## Bulk modulus and lattice parameter c for crystals of space group P-3m1 that contain iridium

For 9 crystals of space group P-3m1 that contain iridium, the table shows bulk modulus and lattice parameter c. These are results of PBEsol calculations run in VASP 6.6.1.

| crystal | bulk modulus (GPa) | c (Å) |
|---|---|---|
| KIrS2 | 77.9 | 6.8247 |
| NaIrS2 | 77.9 | 6.2292 |
| Y3Ag2Ir | 96.2 | 6.0957 |
| Y3AgIr2 | 119.6 | 5.9815 |
| Sc3Ag2Ir | 117.8 | 5.7734 |
| In3Ir2 | 151.6 | 5.4981 |
| Al3CoIr2 | 228.3 | 5.1152 |
| Ir3Si2 | 269.3 | 5.1138 |
| Al3Co2Ir | 209.7 | 5.0202 |

On the whole, the bulk modulus is lower where the lattice parameter c is larger. Not every pair follows the tendency. Y3AgIr2 has a larger lattice parameter c than Sc3Ag2Ir (5.9815 Å and 5.7734 Å), but its bulk modulus is higher (119.6 GPa and 117.8 GPa).